Calculations with PBEsol in the unnamed code supply the band gap, density and formation energy of the 8 crystals of space group Cm that contain selenium shown below.

| crystal | band gap (eV) | density (g/cm³) | formation energy (eV/atom) |
|---|---|---|---|
| Cd4Sn2Te3Se3 | 0.0 | 6.970 | -0.367 |
| Ge2BiSbTe4Se | 0.0 | 6.581 | -0.110 |
| Au2GeSe3 | 0.0 | 8.107 | -0.001 |
| Hg4Se3S | 0.0 | 7.955 | -0.198 |
| Cd4Se3S | 0.6 | 5.476 | -0.583 |
| Li3AlGa2Se3S3 | 0.7 | 4.155 | -0.941 |
| Zn4Se3S | 1.4 | 5.110 | -0.698 |
| Mg5CdSe6 | 2.1 | 3.701 | -1.105 |

The series Zn4Se3S 1.4 eV, Cd4Se3S 0.6 eV, Hg4Se3S 0.0 eV differs in one element only, taken successively down a group, and the band gap diminishes with each step. Taken as a whole, the table shows a smaller band gap for crystals whose formation energy is higher. Compare Zn4Se3S and Li3AlGa2Se3S3: the formation energy is higher for Zn4Se3S (-0.698 eV/atom against -0.941 eV/atom), whereas the band gap of Zn4Se3S is larger (1.4 eV against 0.7 eV). This does not follow the tendency.